Table of work function, density of states near the Fermi level and surface energy for films with (010) faces

This table contains 14 films with (010) faces. For each, the work function, density of states near the Fermi level and surface energy were calculated with PBEsol in GPAW 26.7.0.

```
crystal        crystal structure    film  work function (eV)  DOS within 0.2 eV of the Fermi level (states/eV per atom)  surface energy (J/m²)
CdCuGe(010)                 Ima2  12.7 Å                4.38                                                        0.4                    0.8
MoAsP(010)                Cmc2_1  11.5 Å                4.79                                                        0.3                    1.2
ScCu(010)                   Cmcm   4.9 Å                3.58                                                        1.1                    1.3
PtGe2(010)                  Pnnm   9.3 Å                4.71                                                        0.6                    1.3
TiVSi2(010)                 Cmmm   4.2 Å                3.92                                                        0.8                    1.4
PdPtSi(010)                 C2/m   7.9 Å                5.06                                                        0.5                    1.6
TiSiGe(010)                 C2/c   8.4 Å                4.51                                                        0.6                    1.7
NiPdGe2(010)              Pmn2_1  16.7 Å                4.67                                                        0.4                    1.7
Hf4ZnSn(010)                C2/m   3.6 Å                3.67                                                        1.2                    1.9
TiAl4W(010)                 Amm2   3.8 Å                4.36                                                        0.9                    2.0
Hf3Ti2C5(010)               Immm   4.5 Å                3.38                                                        0.2                    2.0
Co4Rh(010)                  Immm   7.0 Å                4.78                                                        1.3                    2.8
CoNiB2(010)                 Amm2   7.2 Å                5.11                                                        0.6                    3.2
Ta3CN2(010)                 Amm2   9.1 Å                4.48                                                        0.5                    3.5
```

The surface energy is highest for Ta3CN2(010), at 3.5 J/m², and lowest for CdCuGe(010), at 0.8 J/m². The table shows no clear relation between the density of states near the Fermi level and the surface energy. Splitting the table gives 4 crystals that contain germanium, with a mean surface energy of 1.4 J/m². The other crystals average 2.1 J/m².